A table of elastic constant C44, Poisson's ratio, density and transverse speed of sound for crystals that contain lead

For 14 crystals that contain lead, the elastic constant C44, Poisson's ratio, density and transverse speed of sound given below were calculated with PBEsol in VASP.

```
crystal                C44 (GPa)  Poisson's ratio  density (g/cm³)  transverse speed of sound (km/s)
Sn4PbSe5 (I4/mmm)             17           0.2663            6.686                              2.15
SiSn2Pb (P-4m2)               26           0.2998            6.131                              1.83
CdPbTe2 (R-3m)                25           0.3229            7.930                              1.59
Rb2PbCl6 (Fm-3m)               8           0.2861            3.704                              1.32
SnPb2SeS2 (I4/mmm)            17           0.2734            7.248                              2.06
BaPbBi2 (P4/mmm)              27           0.3038            9.797                              1.40
BaPbO2 (R-3m)                 11           0.3438            6.502                              1.54
Cs2CdPbI6 (Fm-3m)              5           0.3276            5.014                              1.25
HfTiPb2O6 (P4/mmm)            84           0.2804            9.409                              3.17
ThPb3 (Cu3Au type)            34           0.3450           12.521                              1.36
LiPb (P4/mmm)                 17           0.3211            8.218                              1.34
Sn2Pb2TeSe2S (P4/mmm)         12           0.2814            7.166                              1.95
SrHf2PbO6 (P4/mmm)            77           0.2669            9.002                              3.31
Li2MgPb (P6_3/mmc)            14           0.2090            4.617                              2.13
```

The Poisson's ratio ranges from 0.2090 for Li2MgPb to 0.3450 for ThPb3. The Poisson's ratio broadly decreases as the transverse speed of sound increases across the table.

CdPbTe2 is an exception: its transverse speed of sound is higher than that of Rb2PbCl6 (1.59 km/s against 1.32 km/s), yet its Poisson's ratio is higher (0.3229 against 0.2861). The transverse speed of sound is 2.15 km/s for Sn4PbSe5 and 2.13 km/s for Li2MgPb, nearly equal, whereas the Poisson's ratio is clearly different at 0.2663 and 0.2090 respectively.